## Values of surface energy relative to the bulk and H2, ionisation energy, minimum direct gap and electron affinity for films that contain silicon

This table covers 7 films that contain silicon. For each crystal it gives surface energy relative to the bulk and H2, ionisation energy, minimum direct gap and electron affinity, as calculated with PBEsol in GPAW.

| crystal | crystal structure | film | surface energy against bulk and H2 (J/m²) | ionisation energy (eV) | minimum direct gap (eV) | electron affinity (eV) |
|---|---|---|---|---|---|---|
| SiC(10-10) | wurtzite | 13.3 Å, H-capped | 0.0 | 4.9 | 2.8 | 2.466 |
| Si5Sn(11-20) | P3m1 | 6.0 Å, H-capped | 0.1 | 4.8 | 1.4 | 3.418 |
| Si4GeSn(010) | Cm | 8.0 Å, H-capped | 0.2 | 4.7 | 1.1 | 3.550 |
| SiGe(110) | zinc blende | 7.9 Å, H-capped | 0.3 | 4.6 | 1.1 | 3.412 |
| Si3Sn(010) | Fmm2 | 14.4 Å, H-capped | 0.3 | 4.4 | 0.6 | 3.934 |
| SiGe3(11-20) | R3m | 9.9 Å, H-capped | 0.3 | 4.4 | 0.9 | 3.524 |
| SiSn(001) | Pmma | 12.1 Å, H-capped | 0.8 | 4.4 | 0.3 | 4.112 |

The minimum direct gap ranges from 0.3 eV for SiSn(001) to 2.8 eV for SiC(10-10). In most pairs of crystals, the one with the larger minimum direct gap also has the higher ionisation energy.